Worked example with films that contain germanium and their electron affinity, band gap and ionisation energy

In this example we computed the electron affinity, band gap and ionisation energy of 11 films that contain germanium. Every calculation used PBE and was run in CP2K 2026.2. All structures had been relaxed with LDA before we ran the calculations described here.

| crystal | crystal structure | film | electron affinity (eV) | band gap (eV) | ionisation energy (eV) |
|---|---|---|---|---|---|
| Mg4SiGe(101) | P4/mmm | 7.2 Å | 2.711 | 0.6 | 3.35 |
| GeSn(10-10) | wurtzite | 3.7 Å, H-capped | 3.484 | 1.4 | 4.89 |
| Ga2GeTe(11-20) | R3m | 8.3 Å | 4.022 | 0.6 | 4.58 |
| MgGeO3(11-20) | R-3 | 9.8 Å | 4.116 | 2.8 | 6.88 |
| Si3Ge2C(100) | I-4m2 | 3.6 Å | 4.250 | 0.2 | 4.45 |
| Si2GeC(11-20) | P3m1 | 6.8 Å | 4.407 | 0.2 | 4.57 |
| Si2GeN4(010) | P2_1/m | 5.9 Å | 4.526 | 1.7 | 6.21 |
| Ge3N4(0001) | P6_3/m | 6.1 Å | 4.920 | 1.2 | 6.16 |
| CsAgGeCl6(111) | – | 11 Å, Ag at the surface | 5.687 | 1.6 | 7.28 |
| CsLiGeCl6(111) | – | 11 Å, Li at the surface | 5.767 | 1.9 | 7.71 |
| CsCuGeCl6(111) | – | 11 Å, Cu at the surface | 6.587 | 0.2 | 6.74 |

- Of all the crystals, CsLiGeCl6(111) had the highest ionisation energy (7.71 eV), while Mg4SiGe(101) had the lowest (3.35 eV).
- As a rule, a higher ionisation energy went along with a larger band gap in this table. The rule was a tendency, and it had exceptions.
- The trend did not hold for every pair. CsCuGeCl6(111) had the higher ionisation energy (6.74 eV against 4.89 eV), yet its band gap (0.2 eV) was smaller than that of GeSn(10-10) (1.4 eV).
- We split the table into two groups. The 3 crystals that contain chlorine had a mean ionisation energy of 7.24 eV, and the rest had a mean of 5.14 eV.